**Densities of states near the Fermi level of selected crystals that contain copper**

For 14 crystals that contain copper I calculated densities of states near the Fermi level with LDA. The runs were done in GPAW, and the results are in the table. Geometries come from an earlier relaxation with PBE. Mean atomic mass comes from the formula alone, not from the calculations.

```
crystal   structure  mean atomic mass (u)  DOS within 0.2 eV of the Fermi level (states/eV per atom)
GaCuS2         P3m1                 49.35                                                       0.14
Zn2CuO3        P3m1                 40.38                                                       0.52
GaCuO2         P3m1                 41.32                                                       0.45
Cu4AgRh          Cm                 77.49                                                       0.50
Al3CoCu        P3m1                 40.69                                                       0.28
In3CoCu        P3m1                 93.39                                                       0.40
AlCu3          Pmmn                 54.41                                                       0.33
CoCuSi2      Pmn2_1                 44.66                                                       0.39
Mg2ZnCu3       R-3m                 50.77                                                       0.40
Ga3CoCu        P3m1                 66.33                                                       0.29
CoCu6Pt       P-6m2                 79.41                                                       0.84
CoCu        WC type                 61.24                                                       1.15
GaCuSe2        P3m1                 72.80                                                       0.21
Al4CuIr        I422                 60.62                                                       0.39
```

The density of states near the Fermi level of CoCu is the highest in the set (1.15 states/eV per atom), and that of GaCuS2 is the lowest (0.14 states/eV per atom). Mean atomic mass and density of states near the Fermi level show no clear relation in this table.